The table below lists the Poisson's ratio, transverse speed of sound and volume per atom of 8 crystals that contain manganese, which I calculated with PET-OMat-S in UPET 0.3.1.

```
crystal,structure,Poisson's ratio,transverse speed of sound (km/s),volume per atom (Å³)
MnFe3B2,Fmm2,0.181,4.098,9.0
NbMnB2,Amm2,0.217,4.877,10.1
Mn2Fe3,Fmmm,0.318,3.030,11.3
Mn4GaCo2Si,P-4m2,0.264,3.638,11.5
MnFeNi4Pt2,Pmm2,0.283,2.738,12.5
MnNiP2,P-3m1,0.282,3.609,12.6
MnF2,P4_2/mnm,0.341,2.784,13.8
MnCrBi2,P-3m1,0.288,1.720,23.3
```

I find the highest Poisson's ratio for MnF2, at 0.341, and the lowest for MnFe3B2, at 0.181. Where the transverse speed of sound is higher, the Poisson's ratio is mostly lower. Not every pair fits. For Mn2Fe3 and MnFeNi4Pt2 the transverse speed of sound is 3.030 km/s and 2.738 km/s, the Poisson's ratio 0.318 and 0.283, so Mn2Fe3 has the higher Poisson's ratio in spite of its higher transverse speed of sound.